The volume per atom and density of crystals of space group Pnma that contain nickel

We calculated the volume per atom and density of 12 crystals of space group Pnma that contain nickel with PET-MAD-S 1.6 in UPET, and the results are listed below.

| crystal | volume per atom (Å³) | density (g/cm³) |
|---|---|---|
| NiGe | 13.305 | 8.195 |
| Ni3C | 9.050 | 8.628 |
| MgNi2P | 12.541 | 5.715 |
| AlNi | 11.852 | 6.002 |
| Ni3Sn2 | 14.839 | 9.255 |
| Ni2Ge | 11.543 | 9.112 |
| TiNiGe | 13.763 | 7.207 |
| ZrNiGe | 15.598 | 7.897 |
| NiSi | 11.937 | 6.036 |
| YNi | 20.038 | 6.116 |
| TiNiSi | 13.011 | 5.728 |
| HfNiGe | 15.119 | 11.342 |

We looked for a connection between the density and the volume per atom in these data, but there is no clear one. It helps to remember that density is simply the mean atomic mass divided by the volume per atom. For masses in u and volumes in Å³, the conversion to g/cm³ is a multiplication by 1.6605. TiNiGe 13.763 Å³, ZrNiGe 15.598 Å³, HfNiGe 15.119 Å³: along this series, where one element moves down its group, the volume per atom neither rises nor falls all the way.